Below are 9 crystals that contain carbon. For each one, UPET 0.3.1 calculations at the PET-OMat-S level give the volume per atom and density shown.

<table>
<tr><th>crystal</th><th>volume per atom (Å³)</th><th>density (g/cm³)</th></tr>
<tr><td>Si2CN4 (Aea2)</td><td>13.5</td><td>2.177</td></tr>
<tr><td>Nb3VC2 (P3m1)</td><td>13.5</td><td>7.262</td></tr>
<tr><td>ZrSiC2 (Pmc2_1)</td><td>13.0</td><td>4.561</td></tr>
<tr><td>GeC (Pmma)</td><td>12.5</td><td>5.641</td></tr>
<tr><td>VMoC (P2/m)</td><td>11.8</td><td>7.460</td></tr>
<tr><td>Ta3CN2 (Ama2)</td><td>11.7</td><td>13.733</td></tr>
<tr><td>Nb2CN (P-3m1)</td><td>11.1</td><td>7.910</td></tr>
<tr><td>Si5C7 (P3m1)</td><td>10.2</td><td>3.053</td></tr>
<tr><td>B2CS (R3m)</td><td>9.1</td><td>3.003</td></tr>
</table>

The volume per atom goes up and down with no clear dependence on the density. To get the density, divide the mean atomic mass (in u) by the volume per atom (in Å³) and multiply the result by 1.6605. This gives g/cm³.